For a first look at crystals of three elements, the table shows the band gaps of 14 of them, as calculated with HSEsol in VASP. A different method, r2SCAN+rVV10, was used earlier to relax the crystal structures. The mean atomic mass in the table is not a result of the calculations. It follows directly from the chemical formula.

| crystal | band gap (eV) | mean atomic mass (u) |
|---|---|---|
| AlBN2 (Aem2) | 3.381 | 16 |
| GaBN2 (P3m1) | 0.000 | 27 |
| InB2As3 (Fmm2) | 0.000 | 60 |
| SnSb2Te4 (R-3m) | 0.458 | 125 |
| GeSiC2 (R3m) | 1.851 | 31 |
| SnPS3 (R-3) | 2.055 | 49 |
| InB2Sb3 (Fmm2) | 0.000 | 84 |
| ZnSnO2 (P4mm) | 2.240 | 54 |
| InB2P3 (Fmm2) | 0.000 | 38 |
| InB2N3 (Fmm2) | 3.122 | 30 |
| Ge2TeSe (Pmn2_1) | 0.757 | 88 |
| B2SbN (P-6m2) | 0.000 | 39 |
| PbIF (P4/nmm) | 2.473 | 118 |
| GaCuO2 (P4mm) | 0.000 | 41 |

On average, the band gap is 0.153 eV for the 3 crystals that contain antimony and 1.444 eV for the remaining ones. Knowing the band gap of a crystal here does not tell you much about its mean atomic mass.